This table covers 14 crystals of space group Pmma. Listed are density, formation energy and mean nearest-neighbour distance, calculated at the MACE-MPA-0 level with MACE.

| crystal | density (g/cm³) | formation energy (eV/atom) | mean nearest-neighbour distance (Å) |
|---|---|---|---|
| ScAl2GaO6 | 4.553 | -2.876 | 1.89 |
| NdAl4Co | 4.858 | -0.521 | 2.54 |
| GeSn | 5.415 | 0.069 | 2.61 |
| ZrSnO4 | 5.841 | -2.640 | 2.10 |
| InAg3O2 | 6.758 | -0.280 | 2.13 |
| Y2MnCo2Ni | 7.161 | -0.186 | 2.67 |
| Ti2CoPd | 7.461 | -0.442 | 2.55 |
| VMoN2 | 7.668 | -0.645 | 2.12 |
| Ni3PdSiGe | 8.449 | -0.387 | 2.39 |
| LaHfNO2 | 8.553 | -2.850 | 2.15 |
| AgMo | 10.187 | 0.473 | 2.67 |
| TiTaRu2 | 11.790 | -0.542 | 2.67 |
| Hf3Ti2Ta3 | 12.434 | 0.119 | 2.83 |
| TiIr | 13.186 | -0.831 | 2.63 |

At the top of the formation energy range is AgMo with 0.473 eV/atom. At the bottom is ScAl2GaO6 with -2.876 eV/atom. Mean nearest-neighbour distance generally follows formation energy: crystals whose formation energy is higher mostly have a larger mean nearest-neighbour distance. An exception: InAg3O2 has a formation energy of -0.280 eV/atom against -0.831 eV/atom for TiIr, so the higher value, but a mean nearest-neighbour distance of 2.13 Å against 2.63 Å, which is smaller. The 4 entries that contain oxygen have an average formation energy of -2.162 eV/atom, compared with -0.289 eV/atom for all other entries.